Calculations with PW91 in VASP 6.6.1 provided the minimum direct gaps of the 8 crystals of three elements in the table. All crystal structures were relaxed beforehand with PBEsol. Mean atomic masses were computed from the formula of each crystal and are not results of the calculations.

```
crystal    structure  minimum direct gap (eV)  mean atomic mass (u)
AlInO3           R3c                     2.54                  38.0
HfSiO4            P2                     4.79                  45.1
TiZnO3           R-3                     3.03                  32.2
LiAlBr4         Cmmm                     2.49                  58.9
Mg2Zn3Te5       Imm2                     1.66                  88.3
Ge2SiN4       P2_1/m                     2.84                  32.8
AlCuF4          Cmmm                     0.65                  27.8
HfSiO4          Cmmm                     1.84                  45.1
```

Among the listed crystals, the minimum direct gap is largest for HfSiO4 (P2) (4.79 eV) and smallest for AlCuF4 (0.65 eV). The minimum direct gap and the mean atomic mass show no systematic relation here.